Calculations with PBE, carried out in VASP, provide the work function and density of states near the Fermi level of the 14 films that contain copper listed below.

| crystal | crystal structure | film | work function (eV) | DOS within 0.2 eV of the Fermi level (states/eV per atom) |
|---|---|---|---|---|
| AlCu(001) | C2/m | 4.3 Å | 4.52 | 0.410 |
| CuRu3(11-20) | P-6m2 | 4.1 Å | 4.36 | 1.524 |
| TiCu(11-20) | WC type | 6.8 Å | 3.55 | 1.298 |
| Al2Cu(101) | I4/mcm | 7.6 Å | 4.44 | 0.374 |
| CoNi2Cu(110) | P4mm | 5.3 Å | 4.76 | 1.459 |
| YCoCuP2(100) | I-4m2 | 7.7 Å | 3.82 | 0.571 |
| Cu2Ag3(001) | – | 10 Å, Cu at the surface | 4.30 | 0.282 |
| NiCuTeSe(10-10) | – | 7 Å, Se at the surface | 5.09 | 0.814 |
| Al2CuAg(100) | Imm2 | 8.7 Å | 4.12 | 0.401 |
| Ni2Cu3(001) | – | 13 Å, Ni at the surface | 4.52 | 1.043 |
| MgZnCuO3(001) | – | 9 Å, Cu at the surface | 5.69 | 0.752 |
| Al2Cu2Pt(001) | C2/m | 17.8 Å | 3.78 | 0.308 |
| Al3Cu(11-20) | R-3m | 5.7 Å | 4.21 | 0.415 |
| LaCuAg(11-20) | P-6m2 | 11.5 Å | 3.44 | 0.930 |

No clear relation between work function and density of states near the Fermi level is apparent in this table. Of the crystals in the table, MgZnCuO3(001) has the largest work function, at 5.69 eV, and LaCuAg(11-20) has the smallest, at 3.44 eV.